# The minimum direct gaps of crystals that contain bismuth from calculation

For 13 crystals that contain bismuth, the table gives the minimum direct gaps as calculated with PBE+D3(BJ) in VASP. The structures had been relaxed with PBEsol before these calculations. The mean atomic mass follows from the formula and is not a calculated result.

```
crystal,structure,mean atomic mass (u),minimum direct gap (eV)
LaAl2BiO6,P4/nbm,50,3.230
BiPO4,P2_1/c,51,4.033
BiAsO4,P2_1/c,58,3.474
BiSbO4,P2_1/c,66,1.593
NaBiS2,R-3m,74,1.640
CdBiBrO2,P2_1/m,87,2.871
AgBiO2,C2/m,87,1.931
Bi2O3,R-3c,93,2.554
Bi2SO2,I4/mmm,96,1.642
SrMg2Bi2,P-3m1,111,0.554
Cs2AgBiIBr5,I4mm,111,2.172
BaNaBi,P-62m,123,0.378
Ba8Bi4H2O,I4/mmm,130,0.452
```

A larger minimum direct gap mostly goes with a lower mean atomic mass. Against this tendency, Bi2O3 has a larger minimum direct gap than BiSbO4 (2.554 eV and 1.593 eV) and still a higher mean atomic mass (93 u and 66 u). In the series BiPO4 4.033 eV, BiAsO4 3.474 eV, BiSbO4 1.593 eV, one element moves down its group and the minimum direct gap decreases at each step. Of all entries, BiPO4 has the largest minimum direct gap and BaNaBi the smallest minimum direct gap, with 4.033 eV and 0.378 eV. Crystals that contain oxygen (9 in the table) average 2.420 eV in minimum direct gap, the others 1.186 eV. Calculations of this kind do not establish that each of these crystals can be prepared, and some are purely hypothetical.